The mean nearest-neighbour distance, density and formation energy of crystals of space group P4mm from calculation

Below are the mean nearest-neighbour distance, density and formation energy of 13 crystals of space group P4mm, all calculated with PBEsol using GPAW 26.7.0.

\begin{tabular}{lrrr}
\hline
crystal & mean nearest-neighbour distance (Å) & density (g/cm³) & formation energy (eV/atom) \\
\hline
AlNiCuIr & 2.482 & 11.543 & -0.171 \\
LiBiSe2 & 2.690 & 6.381 & -0.657 \\
Rb2Li2SeS & 2.832 & 3.358 & -1.209 \\
ZnAlPb & 2.765 & 7.548 & 0.229 \\
MgV3Cu3Pd & 2.576 & 7.393 & 0.067 \\
Ti2Al3Co & 2.603 & 4.512 & -0.321 \\
Al3CoNiRh & 2.492 & 6.854 & -0.763 \\
Ca6As2Br3Cl3 & 2.848 & 3.168 & -1.971 \\
Cu3Te2 & 2.604 & 7.857 & -0.041 \\
Li2PbSbP & 2.669 & 5.434 & -0.136 \\
Ba2ZrTiO6 & 2.138 & 6.166 & -3.284 \\
CrMoO6 & 1.706 & 3.750 & -1.697 \\
NbReW2 & 2.728 & 16.994 & -0.082 \\
\hline
\end{tabular}

The formation energy is highest for ZnAlPb (0.229 eV/atom) and lowest for Ba2ZrTiO6 (−3.284 eV/atom). Where the formation energy is higher, the density is mostly higher too. Against this trend, Rb2Li2SeS has a density of 3.358 g/cm³, which is lower than the 6.166 g/cm³ of Ba2ZrTiO6, although its formation energy of −1.209 eV/atom is higher than the −3.284 eV/atom of Ba2ZrTiO6. The same kind of exception appears when I compare ZnAlPb with NbReW2. The formation energy of ZnAlPb is 0.229 eV/atom and that of NbReW2 is −0.082 eV/atom, so ZnAlPb has the higher formation energy. Even so, the density of ZnAlPb (7.548 g/cm³) is lower than that of NbReW2 (16.994 g/cm³). Crystals that contain copper (3 of them) average −0.048 eV/atom in formation energy, while the others average −0.989 eV/atom.